# Results for point defects in crystals that contain carbon: change in volume per atom, density of states near the Fermi level and distance to the site's neighbours

For 11 point defects in crystals that contain carbon, change in volume per atom, density of states near the Fermi level and distance to the site's neighbours were calculated with PBE using Quantum ESPRESSO. The results are given below.

| crystal | crystal structure | defect | change in volume (%) | DOS within 0.4 eV of the Fermi level (states/eV per atom) | mean distance to neighbours (Å) |
|---|---|---|---|---|---|
| LiBC5 | Amm2 | 16.7% Ni | -1.6 | 0.077 | 2.3926 |
| RbC8 | P6/mmm | 4.17% N | -0.9 | 0.212 | 1.4273 |
| Zr4C3N | R-3m | 25% Hf | -0.9 | 0.172 | 2.3358 |
| TaC | rock salt | N-doped, cell of 32 atoms | -0.1 | 0.302 | 2.3016 |
| Hf2SnC | P6_3/mmc | 25% Zr | 0.8 | 0.366 | 2.3212 |
| NbW2Mo3C6 | P3m1 | 16.7% B | 1.8 | 0.380 | 2.3542 |
| Ti3Al2W3C4 | P-3m1 | 16.7% Zr | 2.1 | 0.408 | 2.3188 |
| Si2C | C2/m | 12.5% As | 2.6 | 0.218 | 2.1610 |
| Si2Ge3C | P3m1 | Sb-doped, cell of 24 atoms | 3.4 | 0.165 | 2.5706 |
| Zr4CN3 | R-3m | 16.7% S | 5.7 | 0.330 | 2.6831 |
| Ti4C3 | C2/m | 25% Pb, +3% biaxial strain in the (10-10) plane | 7.5 | 0.591 | 2.3099 |

No clear relation between distance to the site's neighbours and density of states near the Fermi level is seen in this table. The largest distance to the site's neighbours in the table belongs to Zr4CN3 with 16.7% S (2.6831 Å), the smallest to RbC8 with 4.17% N (1.4273 Å).